Below are 8 crystals that contain gold with their band gaps, as calculated in VASP 6.6.1 with G0W0@PBEsol. All geometries were relaxed with PBE beforehand. Unlike the other columns, the mean atomic mass needs no calculation beyond the formula.

```
crystal        structure  mean atomic mass (u)  band gap (eV)
Na4Au2SbAs          Amm2                  85.3          0.541
Na2AuSb             Cmcm                  91.2          0.529
Na2AuAs             Cmcm                  79.5          0.561
Na2YAuCl6          Fm-3m                  54.5          3.635
CsAu3O2            P-3m1                 126.0          3.311
KLi2AuO2            I4mm                  47.0          4.601
ScAuSn      half-Heusler                 120.2          0.156
TlAuSnF6            P3m1                  70.4          3.799
```

Of all crystals in the table, KLi2AuO2 has the largest band gap (4.601 eV) and ScAuSn the smallest band gap (0.156 eV). On the whole, the band gap and the mean atomic mass move in opposite directions: a larger band gap tends to come with a lower mean atomic mass. The trend breaks for CsAu3O2 and Na4Au2SbAs. CsAu3O2 has a band gap of 3.311 eV and Na4Au2SbAs one of 0.541 eV, yet the mean atomic mass is 126.0 u for CsAu3O2 and 85.3 u for Na4Au2SbAs, so higher for CsAu3O2.